### Calculated Poisson's ratio and lattice parameter a for crystals of space group P3m1 that contain phosphorus

The table below lists the Poisson's ratio and lattice parameter a of 11 crystals of space group P3m1 that contain phosphorus, all calculated with PBEsol in Quantum ESPRESSO.

```json
[
  {"crystal": "CaMg2AsP", "Poisson's ratio": 0.211, "a (Å)": 4.2752},
  {"crystal": "GaBSbP", "Poisson's ratio": 0.212, "a (Å)": 3.7367},
  {"crystal": "AlBSbP", "Poisson's ratio": 0.234, "a (Å)": 3.7473},
  {"crystal": "InBSbP", "Poisson's ratio": 0.245, "a (Å)": 3.8721},
  {"crystal": "AlGa2AsP2", "Poisson's ratio": 0.254, "a (Å)": 3.9022},
  {"crystal": "Al2GaSbP2", "Poisson's ratio": 0.267, "a (Å)": 4.0119},
  {"crystal": "AlGaTlP3", "Poisson's ratio": 0.273, "a (Å)": 3.9748},
  {"crystal": "Al2AsP", "Poisson's ratio": 0.279, "a (Å)": 3.9314},
  {"crystal": "InBP2", "Poisson's ratio": 0.289, "a (Å)": 3.6008},
  {"crystal": "AlInP2", "Poisson's ratio": 0.289, "a (Å)": 3.9992},
  {"crystal": "In2SbP", "Poisson's ratio": 0.305, "a (Å)": 4.3681}
]
```

It is worth checking whether Poisson's ratio and lattice parameter a are related. For these crystals, no clear link can be seen. Splitting the table into two groups helps. Those that contain indium, 4 crystals in all, average 0.282 in Poisson's ratio, compared with 0.247 for the rest.

No steady trend appears in AlBSbP 0.234, GaBSbP 0.212, InBSbP 0.245. Going down the group for the one element that changes, the Poisson's ratio goes up at some steps and down at others. Among these crystals, In2SbP has the highest Poisson's ratio (0.305). The lowest value, 0.211, is found for CaMg2AsP. Remember that some of these crystals exist only on paper, and calculations of this kind do not show whether all of them can be made.